For 9 crystals that contain tin, the table lists the effective hole mass and minimum direct gap as computed with mBJ. I ran all calculations in VASP 6.6.1. The structures used here had been relaxed beforehand with LDA, a different method.

| crystal | hole mass (mₑ) | minimum direct gap (eV) |
|---|---|---|
| SiSnC3 (R3m) | 0.443 | 0.52 |
| SnPbTeS (R3m) | 0.535 | 1.54 |
| TaAlSn2O6 (P4/mmm) | 0.448 | 1.72 |
| TiSnPb2O6 (P4mm) | 0.752 | 2.68 |
| SiGeSn2O8 (C2/m) | 1.732 | 3.36 |
| SnSiO3 (Amm2) | 1.242 | 3.62 |
| ZrSnPb2O6 (P4mm) | 0.762 | 3.69 |
| ZrSnPb2O6 (R3m) | 0.934 | 4.04 |
| GeSnO3 (Amm2) | 1.394 | 4.14 |

A larger minimum direct gap mostly goes along with a larger effective hole mass in this set. An exception: ZrSnPb2O6 (R3m) has a larger minimum direct gap than SiGeSn2O8 (4.04 eV against 3.36 eV), yet its effective hole mass of 0.934 mₑ is smaller than the 1.732 mₑ of SiGeSn2O8. I find the largest minimum direct gap for GeSnO3 and the smallest for SiSnC3, at 4.14 eV and 0.52 eV respectively.